Crystals of space group R3m: effective hole mass and band gap

Values of effective hole mass and band gap for 17 crystals of space group R3m. They were calculated in VASP 6.6.1 with r2SCAN.

| crystal | hole mass (mₑ) | band gap (eV) |
|---|---|---|
| SrSbH | 0.2 | 0.6 |
| Si3Ge2 | 0.2 | 0.6 |
| Al5B2As7 | 0.2 | 0.7 |
| Cs2SnI3Br3 | 0.9 | 0.9 |
| Cd5Se4S | 0.3 | 1.0 |
| Zn5Te3Se2 | 0.3 | 1.0 |
| Ga6InN7 | 0.6 | 1.1 |
| AlGaIn3P5 | 0.2 | 1.2 |
| LuGaO3 | 1.8 | 1.8 |
| MgCdTe2 | 0.3 | 1.8 |
| Zn4CdS5 | 0.6 | 2.1 |
| Ga5B2N7 | 0.5 | 2.9 |
| HfTiPb2O6 | 0.6 | 2.9 |
| ZrHf2SnO8 | 0.9 | 3.5 |
| CsBrO3 | 2.2 | 4.5 |
| CsLuBr2Cl2 | 1.9 | 4.8 |
| BaCO3 | 2.6 | 5.1 |

There is a tendency here. Crystals with a larger effective hole mass usually have a larger band gap. Compare Cs2SnI3Br3 with MgCdTe2. Cs2SnI3Br3 has the larger effective hole mass (0.9 mₑ against 0.3 mₑ), but its band gap is smaller (0.9 eV against 1.8 eV). The mean band gap is 3.6 eV over the 5 crystals that contain oxygen. Over the others it is 1.6 eV.